Here we compare 7 films with (10-11) faces. We calculate their mean nearest-neighbour distance and net spin moment per atom with PBEsol, using VASP 6.6.1.

\begin{tabular}{lrrrr}
\hline
crystal & crystal structure & film & mean nearest-neighbour distance (Å) & net moment per atom (μB) \\
\hline
Ni2Pt(10-11) & P-3m1 & 6.4 Å & 2.4095 & 0.56 \\
Ni(10-11) & hcp & 7.5 Å & 2.4081 & 0.64 \\
Fe2O3(10-11) & R-3c & 7.8 Å & 1.8286 & 0.79 \\
EuCd2Sb2(10-11) & – & 7 Å, Eu at the surface & 2.9419 & 1.40 \\
Co6Ir(10-11) & R-3 & 8.3 Å & 2.3811 & 1.52 \\
FeNi(10-11) & R-3m & 8.5 Å & 2.4177 & 1.64 \\
Fe2Ni(10-11) & CdI2 type & 4.0 Å & 2.3585 & 2.07 \\
\hline
\end{tabular}

Here the net spin moment per atom gives no clear guide to the mean nearest-neighbour distance. We find the largest net spin moment per atom for Fe2Ni(10-11), at 2.07 μB, and the smallest net spin moment per atom for Ni2Pt(10-11), at 0.56 μB.